This update covers 11 crystals that contain aluminium, with the density and effective hole mass of each calculated with r2SCAN in VASP 6.6.1.

\begin{tabular}{lrr}
\hline
crystal & density (g/cm³) & hole mass (mₑ) \\
\hline
AlGaAg2S4 (P222\_1) & 4.290 & 0.7 \\
Al3B2P5 (R3m) & 2.523 & 0.4 \\
AlInAg2Te4 (P222\_1) & 5.567 & 0.2 \\
AlGaInAs3 (Pm) & 4.915 & 0.1 \\
AlGa4As5 (Cm) & 4.960 & 0.2 \\
AlGa2Sb2P (P3m1) & 4.665 & 0.1 \\
Al3P2N (P3m1) & 2.578 & 0.4 \\
AlCuMo2O8 (P2) & 5.524 & 1.6 \\
AlGa5Sb4As2 (Cm) & 5.221 & 0.1 \\
Y2ScAlN4 (I4/mmm) & 5.032 & 0.4 \\
TaNbAl2O8 (Pnc2) & 6.290 & 1.5 \\
\hline
\end{tabular}

None of the other crystals reaches the density of TaNbAl2O8, which is 6.290 g/cm³, and none goes below that of Al3B2P5, which is 2.523 g/cm³. The density and the effective hole mass don't seem to be connected in any clear way here.